**Elastic constant C12, volume per atom and elastic constant C11 for a set of crystals that contain nitrogen**

Below are the elastic constant C12, volume per atom and elastic constant C11 of 9 crystals that contain nitrogen. They come from MACE-MPA-0 calculations in MACE.

| crystal | C12 (GPa) | volume per atom (Å³) | C11 (GPa) |
|---|---|---|---|
| ScGaN2O8 (P-4) | 16.2 | 12.6 | 64 |
| NbRuCN (P3m1) | 94.0 | 11.1 | 199 |
| Al2Ga2PN3 (P3m1) | 82.7 | 13.0 | 223 |
| ScTi4AlN2 (P-6m2) | 73.5 | 14.2 | 267 |
| BSbN2 (R3m) | 187.0 | 10.8 | 296 |
| Zr2SiN3 (P-3m1) | 179.7 | 10.9 | 323 |
| Ti3NbN4 (P4/mmm) | 240.7 | 9.9 | 447 |
| TiMoCN (P4mm) | 268.0 | 10.2 | 524 |
| TaNb3N4 (Pm-3m) | 194.2 | 11.0 | 617 |

For volume per atom, ScTi4AlN2 stands at the top with 14.2 Å³. Ti3NbN4 stands at the bottom with 9.9 Å³. The volume per atom largely runs against the elastic constant C12. Crystals with a higher elastic constant C12 mostly show a smaller volume per atom. Al2Ga2PN3 and ScGaN2O8 go against this trend. The elastic constant C12 of Al2Ga2PN3 is higher (82.7 GPa against 16.2 GPa). Yet its volume per atom is larger: 13.0 Å³ against 12.6 Å³. For the 3 crystals that contain niobium, the volume per atom averages 10.7 Å³. The remaining crystals average 11.9 Å³.